Values of band gaps were calculated for 10 crystals that contain indium using LAK in VASP and are tabulated here. All structures had previously been relaxed with r2SCAN. Unlike the other columns, the mean atomic mass follows from the formula alone.

```
crystal       structure  band gap (eV)  mean atomic mass (u)
ScAl2InO6            Cm          3.574                  31.0
Li3In2CoO6         C2/m          2.647                  33.8
Al2InAs2P          P3m1          2.167                  58.3
YSc2In2N5          Imm2          1.819                  47.8
GaIn4As5            R3m          0.378                  90.4
Y2Sc2AlInSb6       P2/m          0.000                  95.0
YInPt             P-62m          0.000                 132.9
In2CuAg            Pmm2          0.000                 100.3
GaInTe3        P6_3/mmc          0.000                 113.5
GaIn6As2P5         I4mm          0.000                  76.0
```

A mean band gap of 0.126 eV is found for the 3 crystals that contain gallium. The other crystals average 1.458 eV. Crystals with a larger band gap tend to have a lower mean atomic mass, though not without exception. One exception is Al2InAs2P compared with YSc2In2N5. Its band gap of 2.167 eV exceeds the 1.819 eV of YSc2In2N5, while its mean atomic mass of 58.3 u is higher than the 47.8 u of YSc2In2N5.